Density and volume per atom of crystals that contain oxygen

The table below lists the density and volume per atom of 11 crystals that contain oxygen, calculated with PBEsol+D4 in VASP. You can get the mean atomic mass from the formula alone, without any calculation of the crystal.

```
crystal              mean atomic mass (u)  density (g/cm³)  volume per atom (Å³)
SiO2 (Imma)                            20              1.9                 17.95
Li2O (antifluorite)                    10              2.1                  7.94
Si3O (P6_322)                          25              3.2                 13.20
CaO (I4_1md)                           28              3.5                 13.35
TiO2 (P4_2/mnm)                        27              4.3                 10.24
MnO2 (P-3m1)                           29              4.7                 10.31
BaTiO3 (Amm2)                          47              6.1                 12.67
CuO (C2/c)                             40              6.3                 10.52
CoO (R-3m)                             37              7.0                  8.94
HfO2 (rutile)                          70              9.5                 12.24
PbO2 (fluorite)                        80             10.6                 12.48
```

Start with the extremes: the volume per atom is largest for SiO2, at 17.95 Å³, and smallest for Li2O, at 7.94 Å³. Compare the volume per atom and density columns: no clear pattern links them. In g/cm³, density is 1.6605 times the mean atomic mass in u divided by the volume per atom in Å³.